Computed band gap, electron affinity and ionisation energy for films with (11-20) faces

This table brings together 12 films with (11-20) faces and reports their band gap, electron affinity and ionisation energy, which we compute with PBEsol in GPAW 26.7.0 with local orbitals. The crystal structures rest on a relaxation with r2SCAN, carried out before the present calculations.

```json
[
  {"crystal": "Zn2BeS3(11-20)", "crystal structure": "P3m1", "film": "3.7 Å", "band gap (eV)": 3.62, "electron affinity (eV)": 2.8, "ionisation energy (eV)": 6.402},
  {"crystal": "CdS(11-20)", "crystal structure": "wurtzite", "film": "10.3 Å", "band gap (eV)": 1.70, "electron affinity (eV)": 4.4, "ionisation energy (eV)": 6.125},
  {"crystal": "MgHgSe2(11-20)", "crystal structure": "R3m", "film": "10.7 Å", "band gap (eV)": 1.12, "electron affinity (eV)": 4.6, "ionisation energy (eV)": 5.695},
  {"crystal": "ZnHgTeSe(11-20)", "crystal structure": "P3m1", "film": "8.6 Å", "band gap (eV)": 1.14, "electron affinity (eV)": 4.3, "ionisation energy (eV)": 5.455},
  {"crystal": "SiGe(11-20)", "crystal structure": "wurtzite", "film": "3.9 Å, H-capped", "band gap (eV)": 3.12, "electron affinity (eV)": 2.3, "ionisation energy (eV)": 5.421},
  {"crystal": "HgCdTe2(11-20)", "crystal structure": "P3m1", "film": "9.2 Å", "band gap (eV)": 1.18, "electron affinity (eV)": 4.0, "ionisation energy (eV)": 5.210},
  {"crystal": "YTeCl(11-20)", "crystal structure": "P6_3mc", "film": "6.4 Å", "band gap (eV)": 1.47, "electron affinity (eV)": 3.4, "ionisation energy (eV)": 4.880},
  {"crystal": "Li2HCl(11-20)", "crystal structure": "R-3m", "film": "5.0 Å", "band gap (eV)": 3.31, "electron affinity (eV)": 1.5, "ionisation energy (eV)": 4.797},
  {"crystal": "GeSn2Te2Se(11-20)", "crystal structure": "P3m1", "film": "4.3 Å", "band gap (eV)": 0.93, "electron affinity (eV)": 3.7, "ionisation energy (eV)": 4.647},
  {"crystal": "Pb3Se2S(11-20)", "crystal structure": "P-3m1", "film": "8.5 Å", "band gap (eV)": 1.11, "electron affinity (eV)": 3.4, "ionisation energy (eV)": 4.471},
  {"crystal": "SiGeSn2(11-20)", "crystal structure": "P3m1", "film": "8.4 Å, H-capped", "band gap (eV)": 0.98, "electron affinity (eV)": 3.4, "ionisation energy (eV)": 4.414},
  {"crystal": "SrGaSiH(11-20)", "crystal structure": "P3m1", "film": "8.3 Å", "band gap (eV)": 0.51, "electron affinity (eV)": 3.4, "ionisation energy (eV)": 3.950}
]
```

Crystals with a larger band gap tend to have a higher ionisation energy as well. Li2HCl(11-20) and MgHgSe2(11-20) run against this trend: Li2HCl(11-20) has the larger band gap (3.31 eV against 1.12 eV), yet its ionisation energy is lower, 4.797 eV against 5.695 eV. The band gap ranges from 0.51 eV for SrGaSiH(11-20) to 3.62 eV for Zn2BeS3(11-20).